Density and lattice parameter a for crystals with the cubic perovskite structure that contain oxygen

The table lists density and lattice parameter a for 7 crystals with the cubic perovskite structure that contain oxygen, calculated with PBEsol+D3(BJ)+ATM in GPAW.

| crystal | density (g/cm³) | a (Å) |
|---|---|---|
| BaPbO3 | 8.5 | 4.249 |
| PbZrO3 | 8.3 | 4.112 |
| HfPbO3 | 10.4 | 4.105 |
| BaTaO3 | 9.1 | 4.058 |
| SrNbO3 | 6.0 | 3.991 |
| KAlO3 | 3.5 | 3.791 |
| SrFeO3 | 5.9 | 3.776 |

Where the density is higher, the lattice parameter a is usually larger too. The trend fails for HfPbO3 against BaPbO3. Density: 10.4 g/cm³ and 8.5 g/cm³. Lattice parameter a: 4.105 Å and 4.249 Å. So HfPbO3 has the higher density, yet its lattice parameter a is smaller. Of all crystals here, HfPbO3 has the highest density and KAlO3 the lowest.